**Formation energy and volume per atom across a set of crystals of space group P-6m2 that contain nickel**

Below are the formation energy and volume per atom of 20 crystals of space group P-6m2 that contain nickel. All values come from calculations with PBEsol in VASP.

| crystal | formation energy (eV/atom) | volume per atom (Å³) |
|---|---|---|
| Mn2CoNiGe2 | -0.2483 | 11.86 |
| In2Ni3Pd | -0.0938 | 15.83 |
| FeNiIr2 | -0.0212 | 12.47 |
| HfTiNi6 | -0.5105 | 11.85 |
| Ni6AuHg | 0.1190 | 12.34 |
| CoNiPd2Ge2 | -0.3415 | 12.90 |
| Ni2Pd2SiGe | -0.3652 | 12.83 |
| HfTaNi6 | -0.4610 | 12.12 |
| Co2NiCu | 0.0765 | 10.64 |
| Co6NiAg | 0.1807 | 11.19 |
| LaNi4Cu | -0.2612 | 13.91 |
| Ni3Si2 | -0.5268 | 11.70 |
| TaNi6W | -0.2189 | 11.70 |
| Al2Ni7Ge2 | -0.4086 | 11.95 |
| Fe7Ni | 0.0082 | 9.95 |
| InNi4Bi | 0.0495 | 14.11 |
| Lu2NiSi3 | -0.6946 | 16.97 |
| La2GaNi8Cu | -0.3381 | 14.17 |
| Sc2NiGeN4 | -0.6173 | 11.92 |
| YFeNi4 | -0.2377 | 13.26 |

At 16.97 Å³, the volume per atom of Lu2NiSi3 is the largest in the set. That of Fe7Ni, 9.95 Å³, is the smallest. Across this set, the volume per atom does not follow the formation energy in any clear way.